**Calculated mean nearest-neighbour distance, formation energy and density of crystals that contain selenium**

The following table holds results for 10 crystals that contain selenium, namely their mean nearest-neighbour distance, formation energy and density. These were computed with PBEsol in VASP. No calculation is involved in the mean atomic mass, which is obtained from the formula.

| crystal | structure | mean nearest-neighbour distance (Å) | formation energy (eV/atom) | density (g/cm³) | mean atomic mass (u) |
|---|---|---|---|---|---|
| Pt3Se4S2 | C2/m | 2.45 | -0.412 | 9.3 | 107.2 |
| Pb5Se4S | R-3m | 3.02 | -0.542 | 8.3 | 138.4 |
| Pd4TeSe7 | P3m1 | 2.53 | -0.336 | 7.7 | 92.2 |
| Zn3Hg3Te5Se | P3m1 | 2.66 | -0.252 | 6.9 | 126.2 |
| Zr2HfSe6 | Immm | 2.74 | -1.027 | 6.8 | 92.8 |
| Sn2PbSeS2 | Cmcm | 2.88 | -0.471 | 6.4 | 98.0 |
| Sn3TeSe3S2 | R3 | 2.66 | -0.325 | 5.6 | 87.2 |
| ZnCdSeS | Pm | 2.41 | -0.647 | 5.1 | 72.2 |
| ZnBeSe2 | Pmn2_1 | 2.27 | -0.714 | 4.9 | 58.1 |
| LiGaSe2 | R3m | 2.37 | -0.778 | 4.3 | 58.7 |

The highest density in the table belongs to Pt3Se4S2 (9.3 g/cm³), and the lowest to LiGaSe2 (4.3 g/cm³). Across most of the table, the crystals with a higher mean atomic mass are also the ones with a higher density. Pd4TeSe7 and Sn2PbSeS2 are one counterexample. The mean atomic mass of Sn2PbSeS2 (98.0 u) is higher than that of Pd4TeSe7 (92.2 u), but the density of Sn2PbSeS2 (6.4 g/cm³) is lower than that of Pd4TeSe7 (7.7 g/cm³). Although the atoms of Sn2PbSeS2 are heavier, it is the less dense of the two, because they take up more room: the volume per atom is 25.22 Å³ against 19.82 Å³ for Pd4TeSe7. Density is the mean atomic mass divided by the volume per atom, so this larger volume accounts for the result.